### Crystals that contain gold compared by formation energy and volume per atom

We calculated the formation energy and volume per atom of 10 crystals that contain gold with r2SCAN+rVV10+SOC, using the unnamed plane-wave code, and collect the values below. Unlike the other columns, the mean atomic mass comes from the formula and not from the calculations.

```
crystal              formation energy (eV/atom)  volume per atom (Å³)  mean atomic mass (u)
InAu3 (Pmm2)                             -0.113                 18.19                   176
AgAu3 (Pmm2)                             -0.038                 17.02                   175
Au3Pd (Pmm2)                             -0.068                 16.47                   174
CuAu3 (Pmm2)                              0.012                 15.86                   164
AgAu2Sn (P-6m2)                           0.018                 21.15                   155
InAg2Au (P4/mmm)                         -0.119                 17.95                   132
Zr5AuSn3 (P6_3/mcm)                      -0.702                 21.59                   112
LaCuAuGe2 (I-4m2)                        -0.641                 19.21                   109
Zr10CuAuSn6 (P-31m)                      -0.672                 21.24                   105
Mg2GaAuS4 (I-42m)                        -1.093                 21.57                    55
```

As the formation energy grows, the mean atomic mass tends to grow with it, though not in every case. Compare AgAu2Sn and InAu3: the formation energy is 0.018 eV/atom for AgAu2Sn and -0.113 eV/atom for InAu3, while the mean atomic mass is 155 u and 176 u. Against the tendency, the mean atomic mass of AgAu2Sn is lower.